We calculated the Debye temperature and Young's modulus of 10 crystals of three elements with PBE, using VASP 6.6.1, and the results are collected in the table.

| crystal | structure | elastic Debye temperature (K) | Young's modulus (GPa) |
|---|---|---|---|
| CsSrI3 | cubic perovskite | 112 | 16 |
| Li4I3Cl | Pm-3m | 214 | 33 |
| MgZnSe2 | Pmc2_1 | 251 | 52 |
| KBiS2 | R-3m | 242 | 57 |
| Ga3AlAs4 | P-43m | 338 | 100 |
| Y4P3N | Pm-3m | 455 | 162 |
| TiSiC2 | P-4m2 | 617 | 166 |
| FeTeS | P2_1/c | 407 | 174 |
| Mg4HfN4 | P-43m | 562 | 188 |
| Mg2SnO4 | Pbam | 588 | 193 |

- Of all the crystals listed, Mg2SnO4 has the highest Young's modulus (193 GPa) and CsSrI3 the lowest (16 GPa).
- On the whole, crystals with a higher Young's modulus also have a higher Debye temperature, though the pattern is not without exceptions.
- One exception is Mg4HfN4 compared with TiSiC2. Although the Young's modulus of Mg4HfN4 is higher, at 188 GPa against 166 GPa, its Debye temperature of 562 K is lower than the 617 K of TiSiC2.